### Films with (101) faces: calculated density of states near the Fermi level, mean nearest-neighbour distance and work function

Using the unnamed code at the PBEsol level, we have calculated the density of states near the Fermi level, mean nearest-neighbour distance and work function of 11 films with (101) faces. The results are collected in the table below.

| crystal | crystal structure | film | DOS within 0.2 eV of the Fermi level (states/eV per atom) | mean nearest-neighbour distance (Å) | work function (eV) |
|---|---|---|---|---|---|
| TiAu4(101) | I4/m | 6.7 Å | 0.70 | 2.701 | 5.114 |
| CoNiMo2(101) | – | 8 Å, Ni at the surface | 0.90 | 2.530 | 4.958 |
| NbIr(101) | – | 9 Å, Nb at the surface | 0.88 | 2.687 | 4.702 |
| Fe2B(101) | I4/mcm | 6.4 Å | 0.84 | 2.048 | 4.428 |
| Ta3V13Pt2(101) | – | 11 Å, Ta at the surface | 1.00 | 2.521 | 3.876 |
| ScCo2Sn3(101) | – | 8 Å, Sc at the surface | 0.76 | 2.554 | 3.857 |
| V8Pt(101) | I4/mmm | 8.6 Å | 1.21 | 2.444 | 3.813 |
| Ti5Ru4W(101) | P4/mmm | 9.0 Å | 0.66 | 2.539 | 3.792 |
| Tl2Au(101) | I4/mcm | 8.9 Å | 0.41 | 2.882 | 3.790 |
| Nb8Au(101) | I4/mmm | 12.7 Å | 1.04 | 2.724 | 3.734 |
| Zr2Ga(101) | I4/mcm | 6.3 Å | 1.05 | 2.750 | 3.693 |

V8Pt(101) shows the highest density of states near the Fermi level of the set (1.21 states/eV per atom). At the other end lies Tl2Au(101), with 0.41 states/eV per atom. Within this set, the density of states near the Fermi level shows no evident dependence on the work function. Among the 3 crystals that contain gold, the mean density of states near the Fermi level is 0.72 states/eV per atom. The remaining crystals have a mean of 0.91 states/eV per atom.